### The distance to the site's neighbours, substitution energy, change in volume per atom and density of states near the Fermi level of point defects in crystals that contain ruthenium from calculation

Each row of the table is one of 6 point defects in crystals that contain ruthenium. The columns give the distance to the site's neighbours, substitution energy, change in volume per atom and density of states near the Fermi level. All entries were obtained with PBEsol in the unnamed code.

| crystal | crystal structure | defect | mean distance to neighbours (Å) | substitution energy (eV) | change in volume (%) | DOS within 0.4 eV of the Fermi level (states/eV per atom) |
|---|---|---|---|---|---|---|
| SrCaRu2O6 | Amm2 | P-doped, cell of 30 atoms | 2.03 | 5.04 | 4.814 | 0.665 |
| IrRu | Cm | Pt-doped, cell of 30 atoms | 2.72 | 0.38 | 0.444 | 0.954 |
| AlRu | CsCl type | Pd-doped, cell of 32 atoms | 2.62 | -1.04 | 0.221 | 0.720 |
| RuB2 | Pmmn | C-doped, cell of 24 atoms | 1.68 | 1.98 | -0.425 | 0.288 |
| Ru | hcp | Be-doped, cell of 36 atoms | 2.66 | 0.60 | -0.576 | 0.820 |
| RuO2 | P4_2/mnm | H-doped, cell of 24 atoms | 1.90 | 2.53 | -0.941 | 0.674 |

The density of states near the Fermi level and the distance to the site's neighbours tend to rise together. This holds for most, though not necessarily all, entries. H-doped RuO2 and P-doped SrCaRu2O6 go against this tendency. H-doped RuO2 has the higher density of states near the Fermi level, 0.674 states/eV per atom against 0.665 states/eV per atom. Yet its distance to the site's neighbours is smaller, 1.90 Å against 2.03 Å. The distance to the site's neighbours ranges from 1.68 Å for C-doped RuB2 to 2.72 Å for Pt-doped IrRu.

The energies are for neutral defects. The pure elements serve as the source and sink of exchanged atoms.